Mean nearest-neighbour distance and density of crystals of space group I4mm

The table below collects the mean nearest-neighbour distance and density for 11 crystals of space group I4mm, computed with MACE-MPA-0 in MACE. One column doesn't come from the calculations at all. The mean atomic mass follows directly from each formula.

```
crystal,mean atomic mass (u),mean nearest-neighbour distance (Å),density (g/cm³)
HfWO5,63.19,1.90,5.26
CaLaGaO4,44.67,2.09,5.68
Sr3TiMoO7,43.22,2.14,5.21
ZrHfPb2O6,78.01,2.15,8.71
BaSrMoO4,54.99,2.20,5.83
ZrHfTaN3,82.11,2.23,11.69
ZrWSe5,95.70,2.43,3.82
MnAlRe,89.38,2.50,11.45
BaNi2SiGe,71.09,2.54,5.79
LaInRh2Bi,133.71,2.82,9.45
SnPb2TeSe2,136.44,3.06,7.23
```

Of all the crystals here, SnPb2TeSe2 gives the largest mean nearest-neighbour distance, 3.06 Å, and HfWO5 the smallest mean nearest-neighbour distance, 1.90 Å. Most of the time, the crystal with the larger mean nearest-neighbour distance is also the one with the higher mean atomic mass. One exception is Sr3TiMoO7 against HfWO5: Sr3TiMoO7 has the larger mean nearest-neighbour distance (2.14 Å against 1.90 Å), yet its mean atomic mass is lower, 43.22 u against 63.19 u.

These are calculations, so they do not show whether every crystal here can be made. A few exist only on paper.